# Table of density, density of states near the Fermi level and mean nearest-neighbour distance for crystals that contain ruthenium

This table holds calculated density, density of states near the Fermi level and mean nearest-neighbour distance for 12 crystals that contain ruthenium, obtained with vdW-DF-C09 in SIESTA. The mean atomic mass came from the formula, not from the calculations.

```
crystal       structure  density (g/cm³)  DOS within 0.2 eV of the Fermi level (states/eV per atom)  mean nearest-neighbour distance (Å)  mean atomic mass (u)
TaRu3        Cu3Au type           13.950                                                       1.09                               2.7313                 121.0
V2RuRe          Heusler           11.991                                                       0.94                               2.5963                  97.3
IrRu5               R32           14.271                                                       0.83                               2.6445                 116.3
RuW             WC type           16.146                                                       0.80                               2.7312                 142.5
RuBiO3              R3c            9.901                                                       0.65                               2.1111                  71.6
RuSO               Cmmm            6.124                                                       0.64                               2.0842                  49.7
Al3RhRu2         P4/mmm            7.985                                                       0.62                               2.5808                  64.3
NiPd3Ru2Si3          Pm            9.138                                                       0.59                               2.3628                  73.8
RuO2             rutile            7.080                                                       0.55                               1.9396                  44.4
Sr2RuS2O2          Imm2            4.908                                                       0.44                               2.2937                  53.2
NiIrRuSi6          P3m1            6.534                                                       0.38                               2.4024                  57.8
ScRuGe            P-62m            7.572                                                       0.31                               2.5918                  72.9
```

Of all entries, the mean nearest-neighbour distance was largest for TaRu3 (2.7313 Å) and smallest for RuO2 (1.9396 Å). Crystals with a higher mean atomic mass mostly had a larger mean nearest-neighbour distance as well. A counterexample was RuBiO3 compared with NiIrRuSi6. Its mean atomic mass of 71.6 u exceeded the 57.8 u of NiIrRuSi6, but its mean nearest-neighbour distance of 2.1111 Å was smaller than the 2.4024 Å of NiIrRuSi6. The tendency also failed for NiPd3Ru2Si3 and Al3RhRu2. Here NiPd3Ru2Si3 was the crystal with the higher mean atomic mass, 73.8 u compared with 64.3 u, and still its mean nearest-neighbour distance was smaller than that of Al3RhRu2: 2.3628 Å against 2.5808 Å. RuBiO3 (71.6 u) and ScRuGe (72.9 u) were close in mean atomic mass but far apart in mean nearest-neighbour distance, at 2.1111 Å and 2.5918 Å.